This table lists the electron affinity and band gap of 8 sheets that contain selenium, as calculated with LDA in PySCF 2.15.1. Relaxation of the structures had been done with rev-vdW-DF2 in advance.

```
crystal                      form  electron affinity (eV)  band gap (eV)
MoSe2                    4 layers                     4.2          0.929
PtSnSe2S2            single layer                     4.8          0.792
GeSnSeS                  2 layers                     4.3          0.822
PbSe                     2 layers                     3.8          0.959
Ge2TeSe              single layer                     3.9          0.577
Ge2Sb2Se5            single layer                     4.8          0.566
SnSe                 single layer                     3.8          0.880
WSe2       turned 180°, Se over W                     3.7          1.362
```

Of all entries, WSe2 has the largest band gap, at 1.362 eV, and Ge2Sb2Se5 the smallest, at 0.566 eV. Crystals with a larger electron affinity mostly have a smaller band gap.

Against the tendency, GeSnSeS has a larger electron affinity than Ge2TeSe (4.3 eV against 3.9 eV) and still a band gap that is larger, 0.822 eV against 0.577 eV. Of the crystals in the table, 3 contain germanium. Their mean band gap is 0.655 eV, while the remaining ones average 0.984 eV.